Calculated formation energy, maximum atomic spin moment, volume per atom and density of crystals that contain silver

Calculations with LDA in SIESTA 5.4.2 yield the formation energy, maximum atomic spin moment, volume per atom and density of 11 crystals that contain silver, which the table collects.

| crystal | formation energy (eV/atom) | max. spin moment of an atom (μB) | volume per atom (Å³) | density (g/cm³) |
|---|---|---|---|---|
| MnAg2SnS4 (I-42m) | -0.358 | 3.8 | 21.8 | 4.94 |
| Cr2CuAgSe4 (Cm) | -0.195 | 2.9 | 19.0 | 6.48 |
| CrAgP2Se6 (C2) | -0.163 | 2.8 | 22.0 | 5.24 |
| Cr2CuAgO4 (C2/m) | -1.579 | 2.7 | 10.9 | 6.49 |
| AgMoP2Se6 (C2) | -0.064 | 2.1 | 22.5 | 5.45 |
| InCoAgPd3 (P3m1) | -0.075 | 1.8 | 14.8 | 11.27 |
| Co2CuAg3 (P2/m) | 0.407 | 1.6 | 13.5 | 10.38 |
| CoAg (WC type) | 0.518 | 1.6 | 13.4 | 10.37 |
| In4CoAg6Au (Cm) | 0.011 | 0.9 | 17.2 | 10.96 |
| Ag4Ru (I4/m) | 0.438 | 0.8 | 15.6 | 11.36 |
| NiAg (WC type) | 0.327 | 0.2 | 13.2 | 10.45 |

- The largest maximum atomic spin moment in the table belongs to MnAg2SnS4, the smallest maximum atomic spin moment to NiAg.
- Crystals with a higher density tend to have a smaller maximum atomic spin moment, though not without exception.
- Compare InCoAgPd3 and NiAg: the first has the higher density, 11.27 g/cm³ against 10.45 g/cm³, but its maximum atomic spin moment is larger, 1.8 μB against 0.2 μB.
- The 3 crystals that contain chromium have a mean maximum atomic spin moment of 2.8 μB, the others one of 1.6 μB.

With LDA, calculated volumes are usually slightly too small and calculated densities slightly too large. These calculations leave open whether all the crystals can be made, and a number of them exist only on paper.